Crystals of two elements: calculated minimum optical phonon frequency, Poisson's ratio and longitudinal speed of sound

The table lists minimum optical phonon frequency, Poisson's ratio and longitudinal speed of sound for 8 crystals of two elements, all calculated at the PW91 level with SIESTA.

| crystal | structure | min. optical phonon at Γ (cm⁻¹) | Poisson's ratio | longitudinal speed of sound (km/s) |
|---|---|---|---|---|
| CdSe | wurtzite | 27.8 | 0.369 | 3.633 |
| Ta2Cu | P4/mmm | 52.8 | 0.367 | 4.319 |
| Cu3Pd | Cu3Au type | 152.0 | 0.360 | 4.831 |
| Cu3Pt | Cu3Au type | 122.1 | 0.359 | 4.293 |
| NiCu3 | Cu3Au type | 187.6 | 0.355 | 5.049 |
| ZnSe | wurtzite | 58.9 | 0.324 | 4.395 |
| Mg3P2 | P-3m1 | 168.0 | 0.299 | 6.607 |
| Ge5C3 | P-43m | 136.7 | 0.164 | 6.440 |

The minimum optical phonon frequency ranges from 27.8 cm⁻¹ for CdSe to 187.6 cm⁻¹ for NiCu3. Sorting by longitudinal speed of sound puts the crystals roughly, but not strictly, in order of rising minimum optical phonon frequency. Compare Ta2Cu with Cu3Pt. The longitudinal speed of sound of Ta2Cu is 4.319 km/s, that of Cu3Pt 4.293 km/s, and yet the minimum optical phonon frequency of Ta2Cu (52.8 cm⁻¹) is lower than that of Cu3Pt (122.1 cm⁻¹). For Ta2Cu the longitudinal speed of sound is 4.319 km/s and for Cu3Pt it is 4.293 km/s, nearly equal. The minimum optical phonon frequency, however, is 52.8 cm⁻¹ for Ta2Cu and 122.1 cm⁻¹ for Cu3Pt.